# Calculated minimum optical phonon frequency, basal-plane phonon-limited resistivity at 300 K and electron mean free path at 300 K of crystals that contain carbon

We calculated the minimum optical phonon frequency, basal-plane phonon-limited resistivity at 300 K and electron mean free path at 300 K of 14 crystals that contain carbon with PBEsol, running the unnamed code, and the values are set out in the table below.

```
crystal               min. optical phonon at Γ (cm⁻¹)  basal-plane phonon-limited resistivity at 300 K (μΩ cm)  electron mean free path at 300 K (nm)
TiWC2 (P-6m2)                                  257.65                                                     55.6                                   1.79
Nb4Ru2CN (P-3m1)                                48.30                                                     49.1                                   1.81
TiNbC2 (P-3m1)                                 100.61                                                     42.3                                   3.09
Ti4CN2 (I4/mmm)                                239.15                                                     31.7                                   3.32
TiVC2 (R-3m)                                   236.58                                                     23.8                                   5.02
HfTaAlC (P-6m2)                                 59.59                                                     23.6                                   8.65
Mo2AlC (P-6m2)                                 184.58                                                     18.8                                   4.67
TaSiC2 (R-3m)                                  159.80                                                     18.3                                   6.96
TaNbVC2 (R3m)                                  120.99                                                     17.7                                   8.23
Nb2InC (P6_3/mmc)                               68.22                                                     17.6                                   7.46
Ti4CN3 (P4/mmm)                                202.49                                                     16.8                                   4.66
HfTaC2 (P4/mmm)                                162.67                                                     16.4                                   6.98
TiNb2AlC2 (P6_3/mmc)                            74.26                                                     15.5                                   9.89
Zr2CN (P4/mmm)                                 215.76                                                     14.0                                   9.16
```

Crystals with a longer electron mean free path at 300 K tended to have a lower basal-plane phonon-limited resistivity at 300 K. This did not hold for HfTaAlC and Ti4CN3. The electron mean free path at 300 K of HfTaAlC was longer (8.65 nm against 4.66 nm), while its basal-plane phonon-limited resistivity at 300 K was higher (23.6 μΩ cm against 16.8 μΩ cm). The values of the basal-plane phonon-limited resistivity at 300 K spanned the range between Zr2CN, with 14.0 μΩ cm, and TiWC2, with 55.6 μΩ cm.